The table below lists mean nearest-neighbour distance and lattice parameter c for 6 crystals of space group I-42d that contain tellurium, calculated with PET-OMat-S in UPET.

```
crystal,mean nearest-neighbour distance (Å),c (Å)
GaCuTe2,2.61,12.15
MgZnTe2,2.72,12.63
ZnCdTe2,2.73,12.72
MgCdTe2,2.83,13.17
MgHgTe2,2.84,13.25
Lu2GeTe,2.79,13.53
```

In most pairs of crystals, the one with the larger lattice parameter c also has the larger mean nearest-neighbour distance. Compare Lu2GeTe and MgCdTe2: Lu2GeTe has the larger lattice parameter c (13.53 Å, 13.17 Å), yet its mean nearest-neighbour distance of 2.79 Å is smaller than that of MgCdTe2, 2.83 Å. MgHgTe2 has the largest mean nearest-neighbour distance, 2.84 Å, and GaCuTe2 the smallest, 2.61 Å.